## Mean nearest-neighbour distance and density of states near the Fermi level of crystals of space group P2/m

Below you'll find the mean nearest-neighbour distance and density of states near the Fermi level of 11 crystals of space group P2/m. Everything was calculated in SIESTA at the AM05 level. Just to be clear, the mean atomic mass comes from the formula, not from the calculations.

```
crystal,mean nearest-neighbour distance (Å),mean atomic mass (u),DOS within 0.2 eV of the Fermi level (states/eV per atom)
TaMo3,2.7267,117,0.435
TiMo7,2.6992,90,0.529
RhRu,2.6465,102,1.050
NiRu,2.5130,80,1.408
HfTi2TaN4,2.1461,64,0.403
ZrWMo2N4,2.1666,65,0.433
ZrHfTi2N4,2.1644,53,0.381
HfTi2NbN4,2.1446,53,0.407
NbMo3,2.7277,95,0.489
AgW3,2.6578,165,0.699
WMo3,2.7142,118,0.557
```

In most cases, a crystal with a higher mean atomic mass also has a larger mean nearest-neighbour distance. It doesn't hold for AgW3 compared with NbMo3. Its mean atomic mass is higher (165 u against 95 u), yet its mean nearest-neighbour distance, at 2.6578 Å, is smaller than that of NbMo3, at 2.7277 Å. The largest mean nearest-neighbour distance in the table belongs to NbMo3, at 2.7277 Å, and the smallest to HfTi2NbN4, at 2.1446 Å.